The minimum direct gaps in this table come from LDA calculations in PySCF 2.15.1 and cover 11 crystals of space group P3m1 that contain sulfur. Before these calculations, the structures had been relaxed with PBE+D3(BJ). The mean atomic mass needs no calculation and follows directly from each formula.

| crystal | minimum direct gap (eV) | mean atomic mass (u) |
|---|---|---|
| ZrSnS4 | 1.5 | 56.36 |
| WMoTe2S2 | 1.3 | 99.85 |
| WSeS | 1.3 | 98.29 |
| W2Se3S | 1.3 | 106.11 |
| WMoSeS3 | 1.1 | 75.82 |
| Zr2SeS3 | 0.9 | 59.60 |
| Al4TeSeS2 | 0.8 | 47.33 |
| Mo2TeSeS2 | 0.5 | 77.10 |
| Ga4TeSe2S | 0.4 | 74.56 |
| Ga4TeSeS2 | 0.2 | 68.70 |
| In4Se3S | 0.2 | 91.03 |

For WMoSeS3 the mean atomic mass is 75.82 u and for Ga4TeSe2S it is 74.56 u, nearly the same, while the minimum direct gap is 1.1 eV for WMoSeS3 and 0.4 eV for Ga4TeSe2S. Knowing the mean atomic mass of a crystal here tells you little about its minimum direct gap. For the crystals that contain tungsten, 4 in all, the minimum direct gap averages 1.2 eV. For the remaining ones it averages 0.6 eV.